# Calculated lattice parameter b and lattice parameter a of crystals of space group P2/c

The table below lists the lattice parameter b and lattice parameter a of 8 crystals of space group P2/c, which I calculated with r2SCAN+rVV10 in the unnamed plane-wave code. The column with the mean atomic mass needs no calculation, since the formula already fixes it.

\begin{tabular}{lrrr}
\hline
crystal & b (Å) & mean atomic mass (u) & a (Å) \\
\hline
ZnMoO4 & 5.7082 & 37.55 & 4.6599 \\
MgWO4 & 5.6655 & 45.36 & 4.6682 \\
MnWO4 & 5.7229 & 50.46 & 4.7666 \\
TaGaO4 & 5.5581 & 52.44 & 4.5839 \\
YTaO4 & 5.4267 & 55.64 & 5.1036 \\
TaInO4 & 5.7785 & 59.96 & 4.8319 \\
LaTaO4 & 5.6862 & 63.98 & 5.3091 \\
NiWSe4 & 6.9350 & 93.07 & 5.4178 \\
\hline
\end{tabular}

At one end of the range in lattice parameter a stands NiWSe4 with 5.4178 Å, at the other TaGaO4 with 4.5839 Å. If I compare two crystals from the table, the one with the larger lattice parameter a more often than not has the higher mean atomic mass. Compare MgWO4 and TaGaO4. The lattice parameter a is 4.6682 Å for MgWO4 and 4.5839 Å for TaGaO4, the mean atomic mass 45.36 u and 52.44 u. Here the crystal with the larger lattice parameter a has the lower mean atomic mass, contrary to the trend.